Crystals with the Heusler structure that contain ruthenium: Fermi velocity, volume per atom, transverse speed of sound and density of states near the Fermi level from calculation

The values in the table are the Fermi velocity, volume per atom, transverse speed of sound and density of states near the Fermi level of 6 crystals with the Heusler structure that contain ruthenium, each calculated with PBE in CP2K.

| crystal | mean Fermi velocity (×10⁵ m/s) | volume per atom (Å³) | transverse speed of sound (km/s) | DOS within 0.2 eV of the Fermi level (states/eV per atom) |
|---|---|---|---|---|
| Al2RhRu | 7.63 | 13.5 | 3.88 | 0.3 |
| LiIn2Ru | 6.36 | 17.6 | 2.21 | 0.5 |
| Al2CoRu | 4.69 | 12.7 | 4.00 | 0.5 |
| FeRu2Sn | 3.64 | 15.4 | 2.89 | 0.6 |
| Hf2NiRu | 3.90 | 16.6 | 1.97 | 0.8 |
| AlRu2Mo | 2.40 | 14.3 | 3.00 | 1.0 |

Broadly, the crystals with the higher transverse speeds of sound were those with the smaller volumes per atom. A counterexample came from LiIn2Ru and Hf2NiRu: with 2.21 km/s the transverse speed of sound of LiIn2Ru was higher than the 1.97 km/s of Hf2NiRu, but its volume per atom of 17.6 Å³ was larger than 16.6 Å³. Averaged over the 3 crystals that contain aluminium, the transverse speed of sound came to 3.63 km/s. For the others it was 2.36 km/s. No crystal in the table exceeded the transverse speed of sound of Al2CoRu, which came to 4.00 km/s, and none fell below the 1.97 km/s of Hf2NiRu.